**Calculated change in volume per atom and distance to the site's neighbours for vanadium-doped crystals**

Below are the change in volume per atom and distance to the site's neighbours of 9 vanadium-doped crystals. Every value was computed with MACE-MPA-0+D3(BJ) using MACE.

```
crystal,crystal structure,defect,change in volume (%),mean distance to neighbours (Å)
SiC,P6_3mc,"V-doped, cell of 48 atoms",0.6,1.93
HfSn3O8,Pmmm,"V-doped, cell of 24 atoms",-2.0,1.99
Ba2HfO4,I4/mmm,"V-doped, cell of 35 atoms",-2.0,2.01
ZnS,wurtzite,"V-doped, cell of 48 atoms",0.0,2.31
MoS2,P6_3/mmc,"V-doped, cell of 24 atoms",-0.2,2.36
SnS2,CdI2 type,"V-doped, cell of 27 atoms",-2.6,2.42
GaCuSe2,I-42d,"V-doped, cell of 40 atoms",0.8,2.48
MoSe2,P6_3/mmc,"V-doped, cell of 24 atoms",-0.1,2.49
WMoSe4,P-6m2,"V-doped, cell of 24 atoms",0.1,2.49
```

Knowing the distance to the site's neighbours of a crystal in this table tells one little about its change in volume per atom. The 3 crystals that contain selenium have a mean change in volume per atom of 0.3 %, compared with -1.0 % for the rest.